Calculated band gap, ionisation energy and electron affinity for a set of films with (11-20) faces that contain phosphorus

The following table reports calculated values of the band gap, ionisation energy and electron affinity for 18 films with (11-20) faces that contain phosphorus, obtained at the PBE level in CP2K. Structural relaxation preceded the calculations and was performed with PBEsol.

```
crystal	crystal structure	film	band gap (eV)	ionisation energy (eV)	electron affinity (eV)
LiCrPBr(11-20)	P3m1	5.3 Å	0.36	4.751	4.388
GaAlP2(11-20)	R3m	5.8 Å	0.46	5.565	5.107
ScAl2P3(11-20)	P-6m2	3.6 Å	0.54	5.248	4.712
AlInAsP(11-20)	R3m	6.1 Å	0.54	5.428	4.888
AlInP2(11-20)	R3m	6.0 Å	0.59	5.589	4.998
K4HgP2(11-20)	R-3m	11.2 Å	0.63	2.673	2.041
Al2GaInP4(11-20)	R3m	9.8 Å	1.04	5.595	4.551
In2SbP(11-20)	P3m1	8.7 Å	1.10	4.930	3.832
AlGaPN(11-20)	P3m1	7.0 Å	1.15	5.415	4.267
AlBP2(11-20)	P3m1	7.0 Å	1.22	5.378	4.156
InBP2(11-20)	R3m	3.6 Å	1.23	5.468	4.239
GaInSbP(11-20)	R3m	4.2 Å	1.43	5.054	3.623
Al4GaSb2P3(11-20)	R3m	4.1 Å	1.74	5.629	3.888
Al3Ga2As3P2(11-20)	R3m	4.0 Å	1.88	5.702	3.824
Al4InAs3P2(11-20)	R3m	4.0 Å	2.00	5.819	3.819
Al2InAsP2(11-20)	P3m1	4.0 Å	2.08	5.893	3.816
Al2AsP(11-20)	P3m1	3.9 Å	2.10	5.891	3.790
Al2Ga3P4N(11-20)	R3m	3.7 Å	2.31	5.933	3.623
```

The highest ionisation energy in the set belongs to Al2Ga3P4N(11-20) (5.933 eV), and the lowest to K4HgP2(11-20) (2.673 eV). In most of these crystals a higher ionisation energy is matched by a larger band gap, although this holds as a tendency rather than a rule. One pair that goes against it is AlInP2(11-20) and GaInSbP(11-20). Although AlInP2(11-20) has the higher ionisation energy, 5.589 eV compared with 5.054 eV, its band gap of 0.59 eV is smaller than the 1.43 eV of GaInSbP(11-20). A similar ionisation energy does not guarantee a similar band gap: AlInP2(11-20) and Al4GaSb2P3(11-20), with 5.589 eV and 5.629 eV, have band gaps of 0.59 eV and 1.74 eV.